The 14 crystals of space group P4/nmm that contain oxygen in the table are listed with their volume per atom and density. These were obtained from calculations with PBE in the unnamed plane-wave code. The mean atomic mass requires no calculation beyond the formula.

```
crystal   volume per atom (Å³)  mean atomic mass (u)  density (g/cm³)
Mg3Zn2O3                 11.43                    31              4.6
Mg4FeO3                  11.61                    25              3.6
Mg3SnO4                  11.61                    32              4.6
CO2                      11.79                    15              2.1
ZrSiO                    13.39                    45              5.6
WO3                      14.33                    58              6.7
CdO3                     14.66                    40              4.5
SrTaO2                   15.57                    75              8.0
TeO                      16.83                    72              7.1
GdRuAsO                  16.94                    87              8.6
LaRuPO                   17.60                    72              6.8
GdSeO                    19.72                    84              7.1
Sr3RuO                   25.51                    76              4.9
In2Te2O                  26.59                   100              6.3
```

The volume per atom ranges from 11.43 Å³ for Mg3Zn2O3 to 26.59 Å³ for In2Te2O. The volume per atom and the mean atomic mass tend to rise together. An exception: CO2, with a larger volume per atom than Mg3Zn2O3 (11.79 Å³ against 11.43 Å³), has a mean atomic mass of 15 u, which is lower than the 31 u of Mg3Zn2O3. Averaged over the 3 crystals that contain magnesium, the volume per atom is 11.55 Å³. Averaged over the others, it is 17.54 Å³.